The elastic constant C33 and formation energy of 9 crystals that contain indium follow. They were calculated with UPET, using PET-OMat-S.

| crystal | structure | C33 (GPa) | formation energy (eV/atom) |
|---|---|---|---|
| InCu2Ag | P-3m1 | 131.7 | 0.2039 |
| In2NiSn | P4/mmm | 68.3 | 0.0265 |
| In8Co2AgAu | P422 | 81.0 | 0.0092 |
| In4CuAg | I422 | 68.7 | 0.0053 |
| In2Ni3Pd | P-6m2 | 197.0 | -0.1120 |
| In4AgAu | P4/mmm | 64.8 | -0.1503 |
| Mn3Ga2InNi6 | P-3m1 | 260.3 | -0.2316 |
| Al2InAs2N | I-4m2 | 93.6 | -0.3509 |
| K6InAuS4 | R-3 | 35.8 | -0.8469 |

- The highest elastic constant C33 belongs to Mn3Ga2InNi6, at 260.3 GPa. The lowest elastic constant C33 belongs to K6InAuS4, at 35.8 GPa.
- In this table the formation energy and the elastic constant C33 show no clear relation.
- For the 3 crystals that contain nickel, the elastic constant C33 averages 175.2 GPa. The remaining crystals average 79.3 GPa.